The table lists volume per atom and minimum direct gap for 11 crystals of three elements, calculated with HSE06 in the unnamed code.

<table>
<tr><th>crystal</th><th>volume per atom (Å³)</th><th>minimum direct gap (eV)</th></tr>
<tr><td>GaHO2 (Pnma)</td><td>8.23</td><td>5.471</td></tr>
<tr><td>SrSiO3 (cubic perovskite)</td><td>9.72</td><td>5.532</td></tr>
<tr><td>SrTiO3 (I4/mcm)</td><td>11.81</td><td>3.386</td></tr>
<tr><td>Y3NbO7 (Cmcm)</td><td>12.98</td><td>4.562</td></tr>
<tr><td>PbTiO3 (P4mm)</td><td>13.58</td><td>3.962</td></tr>
<tr><td>RbReO4 (I4_1/a)</td><td>19.70</td><td>6.000</td></tr>
<tr><td>Zn3HgS4 (P3m1)</td><td>21.36</td><td>1.882</td></tr>
<tr><td>ZnSnP2 (I-42d)</td><td>22.79</td><td>1.682</td></tr>
<tr><td>MgZnSe2 (R3m)</td><td>24.73</td><td>2.686</td></tr>
<tr><td>CdHgS2 (R3m)</td><td>25.72</td><td>1.082</td></tr>
<tr><td>GaAlSb2 (P3m1)</td><td>29.13</td><td>0.888</td></tr>
</table>

Of the crystals listed, RbReO4 has the largest minimum direct gap (6.000 eV) and GaAlSb2 the smallest minimum direct gap (0.888 eV). A larger minimum direct gap generally goes with a smaller volume per atom in this set. RbReO4 departs from this. Its minimum direct gap is larger than that of SrTiO3 (6.000 eV against 3.386 eV), yet its volume per atom is larger (19.70 Å³ against 11.81 Å³).